Here are 11 crystals that contain carbon with their density and volume per atom, calculated with r2SCAN+rVV10 using VASP. Only the mean atomic mass is not a result of the calculations, since it follows from the formula.

```
crystal	structure	density (g/cm³)	mean atomic mass (u)	volume per atom (Å³)
WC	WC type	15.6	97.93	10.42
NbC	rock salt	7.8	52.46	11.20
CeCr2Si2C	P4/mmm	6.2	52.05	14.03
ZrC	rock salt	6.6	51.62	13.02
SiC	P6_3mc	3.2	20.05	10.29
SiC	wurtzite	3.2	20.05	10.29
SiC	zinc blende	3.2	20.05	10.29
Be3C	I4/mmm	2.3	9.76	6.96
H4C	P-42_1c	0.6	3.21	8.88
H4C	I-43m	0.6	3.21	9.11
H4C	I-42m	0.6	3.21	8.67
```

Crystals with a higher mean atomic mass mostly have a higher density as well, though not in every case. Compare CeCr2Si2C with ZrC. The mean atomic mass of CeCr2Si2C is higher (52.05 u against 51.62 u), and still its density of 6.2 g/cm³ is lower than that of ZrC, which is 6.6 g/cm³. CeCr2Si2C has the heavier atoms, yet it is less dense than ZrC. The reason is that its atoms take up more room, 14.03 Å³ per atom against 13.02 Å³, and density is mean atomic mass divided by volume per atom.